Here we look at 9 point defects in crystals that contain potassium. Their maximum shift of a host atom, outward shift of the neighbours and defect formation energy, as listed below, are results of calculations with PET-MAD-S 1.6, performed in UPET 0.3.1.

| crystal | crystal structure | defect | max. shift of a host atom (Å) | mean outward shift of neighbours (Å) | defect formation energy (eV) |
|---|---|---|---|---|---|
| KInP2S7 | C2 | S vacancy (site 2 of 4), cell of 32 atoms | 0.83 | -0.309 | 1.25 |
| KGa2In2 | I4/mmm | Ga-on-In antisite, cell of 25 atoms | 0.12 | -0.121 | 0.18 |
| K2Ag2TeSe | P4mm | K vacancy (next to 4 Ag, 4 Se and 1 Te), cell of 23 atoms | 0.16 | -0.050 | 2.39 |
| KSrNbPO6 | F-43m | Sr-on-K antisite, cell of 40 atoms | 0.04 | -0.034 | -1.27 |
| KAu4Sn2 | I4/mcm | Sn vacancy, cell of 27 atoms | 0.16 | -0.023 | 1.30 |
| KCu4S3 | P4/mmm | K vacancy, cell of 31 atoms | 0.05 | -0.001 | 2.64 |
| KAgMo2C2 | P-6m2 | Mo vacancy, cell of 23 atoms | 0.14 | 0.127 | 2.18 |
| KLaZnH6 | P3m1 | La vacancy, cell of 53 atoms | 0.31 | 0.258 | 5.10 |
| KYPt2P2 | Pmm2 | P vacancy (site 1 of 2), cell of 23 atoms | 0.65 | 0.431 | 1.96 |

The maximum shift of a host atom does not follow the defect formation energy in any clear way here. Of the crystals in the table, the S vacancy in KInP2S7 has the largest maximum shift of a host atom, 0.83 Å, and the Sr-on-K antisite in KSrNbPO6 has the smallest, 0.04 Å.

The defects considered here are neutral, and their energies refer to atoms exchanged with the pure elements.